The table below lists band gaps for 10 crystals that contain chlorine, calculated with TPSS in Quantum ESPRESSO 7.5. The input structures are PBE-relaxed. Note on the mass column: it is determined by the formula and involves no calculation.

\begin{tabular}{lrr}
\hline
crystal & mean atomic mass (u) & band gap (eV) \\
\hline
MgZnCl4 (Cmmm) & 39 & 3.649 \\
Na4NCl (P-6m2) & 24 & 0.000 \\
CuCl (wurtzite) & 49 & 0.737 \\
CdHSCl (P6\_3mc) & 45 & 2.771 \\
Ag2BrCl (P4/mmm) & 83 & 0.764 \\
AgCl (rock salt) & 72 & 1.065 \\
CdHClO (P6\_3mc) & 41 & 2.762 \\
Ag4Br3Cl (Pm-3m) & 88 & 0.773 \\
Ag4BrCl3 (Pm-3m) & 77 & 0.841 \\
BaBrCl (P4/nmm) & 84 & 4.635 \\
\hline
\end{tabular}

The largest band gap in the table belongs to BaBrCl (4.635 eV), the smallest to Na4NCl (0.000 eV). There is no discernible trend of mean atomic mass with band gap among these entries. For the 4 entries that contain silver, the average band gap comes to 0.861 eV, and for the remainder to 2.426 eV.